We calculated the density of states near the Fermi level, degree of spin polarisation near the Fermi level and maximum atomic spin moment of 11 crystals of space group P4/mmm with WC, running the calculations in FLEUR. The table gathers the results. Before these calculations, the crystal structures had been relaxed with a different method, PBEsol. The mean atomic mass in the table is not a result of the calculations. It follows directly from the chemical formula.

\begin{tabular}{lrrrr}
\hline
crystal & DOS within 0.2 eV of the Fermi level (states/eV per atom) & mean atomic mass (u) & degree of spin polarisation (\%) & max. spin moment of an atom (μB) \\
\hline
TiMoTe4 & 1.13 & 109 & 3.62 & 1.3 \\
CoNi2PtRu4 & 1.37 & 97 & 7.26 & 1.3 \\
LaMnZn2 & 0.77 & 81 & 13.60 & 3.4 \\
NbZn2Fe & 0.55 & 70 & 15.24 & 2.4 \\
AlGaNi6 & 0.93 & 56 & 34.56 & 0.2 \\
MnFeCo6 & 1.68 & 58 & 36.91 & 2.3 \\
Mn2CoNi & 0.90 & 57 & 41.92 & 3.1 \\
FeNiPt2 & 0.85 & 126 & 53.53 & 3.1 \\
Co7W & 0.96 & 75 & 53.55 & 1.9 \\
FeNiPd2 & 0.80 & 82 & 62.93 & 3.2 \\
CoNi2Cu4Pt & 1.22 & 78 & 63.62 & 1.6 \\
\hline
\end{tabular}

Scanning the density of states near the Fermi level column, you will find the largest value for MnFeCo6, at 1.68 states/eV per atom, and the smallest for NbZn2Fe, at 0.55 states/eV per atom. Sort the rows by maximum atomic spin moment and the density of states near the Fermi level mostly drops as you go, so a larger maximum atomic spin moment usually means a lower density of states near the Fermi level.

MnFeCo6 and AlGaNi6 run against this tendency. MnFeCo6 has the larger maximum atomic spin moment of the two (2.3 μB and 0.2 μB), while its density of states near the Fermi level is higher (1.68 states/eV per atom and 0.93 states/eV per atom). Averaged over the 5 crystals that contain cobalt, the density of states near the Fermi level is 1.23 states/eV per atom, compared with 0.84 states/eV per atom for the remaining crystals.